Comparing crystals of space group P-43m by density, band gap, density of states near the Fermi level and volume per atom

The table below lists the density, band gap, density of states near the Fermi level and volume per atom of 11 crystals of space group P-43m, all calculated with PBEsol in VASP 6.6.1. Band gaps calculated with PBEsol are usually smaller than measured ones.

```
crystal    density (g/cm³)  band gap (eV)  DOS within 0.2 eV of the Fermi level (states/eV per atom)  volume per atom (Å³)
SiGe4Sn3              5.28            0.0                                                        0.0                  26.5
Ga4Sb3P               5.34            0.0                                                        0.0                  26.3
Al3SbAs4              4.15            0.0                                                        0.3                  25.1
Al4Sb3N               4.41            0.0                                                        0.4                  22.9
Mg3Pd3As4             5.51            0.0                                                        0.5                  20.9
Cu3BiS4               5.55            0.0                                                        0.6                  19.7
Mg3Cu3As4             4.78            0.0                                                        0.5                  19.6
Cu3Hg3P4              8.13            0.0                                                        0.6                  18.7
GaSb3N4               6.23            0.0                                                        0.4                  16.4
Mo3SiC4               6.27            0.0                                                        0.7                  12.1
Cu4SnN4               6.70            0.0                                                        0.7                  11.8
```

Looking down the column, Cu3Hg3P4 has the highest density in the table (8.13 g/cm³), while Al3SbAs4 has the lowest (4.15 g/cm³). Next, compare volume per atom and density. In this table, a larger volume per atom usually goes along with a lower density.

Not every pair follows it. Compare SiGe4Sn3 and Al3SbAs4: the volume per atom of SiGe4Sn3 is 26.5 Å³, that of Al3SbAs4 is 25.1 Å³, but for the density we find 5.28 g/cm³ for SiGe4Sn3 and 4.15 g/cm³ for Al3SbAs4, so the density of SiGe4Sn3 is higher. Since density is mean atomic mass divided by volume per atom, a larger volume can be outweighed by heavier atoms. That is what happens for SiGe4Sn3: its mean atomic mass is 84.3 u, against 62.8 u for Al3SbAs4, so it ends up denser despite its larger volume per atom.